### Calculated density of states near the Fermi level and work function for films that contain lanthanum

9 films that contain lanthanum. Columns: density of states near the Fermi level and work function. Values calculated with r2SCAN, run in VASP. Structures relaxed beforehand with PBEsol.

| crystal | crystal structure | film | DOS within 0.2 eV of the Fermi level (states/eV per atom) | work function (eV) |
|---|---|---|---|---|
| LaCeAl6(111) | – | 10 Å, La at the surface | 0.896 | 3.1 |
| La3Cd4Hg2(11-20) | – | 8 Å, Cd at the surface | 0.803 | 3.8 |
| La2Sb2PTe(100) | – | 9 Å, P at the surface | 0.591 | 4.4 |
| LaSb(110) | rock salt | 6.8 Å | 0.452 | 3.6 |
| LaH2(110) | fluorite | 4.0 Å | 0.409 | 1.9 |
| LiLaBi2(100) | P4/nmm | 9.1 Å | 0.388 | 3.7 |
| LaRh2B2C(100) | I4/mmm | 5.8 Å | 0.356 | 3.9 |
| LaC2(110) | I4/mmm | 5.5 Å | 0.284 | 2.1 |
| La2CuO4(100) | I4/mmm | 9.9 Å | 0.121 | 4.2 |

Of all entries, La2Sb2PTe(100) has the largest work function and LaH2(110) the smallest (4.4 eV and 1.9 eV). No clear relation between work function and density of states near the Fermi level in this table.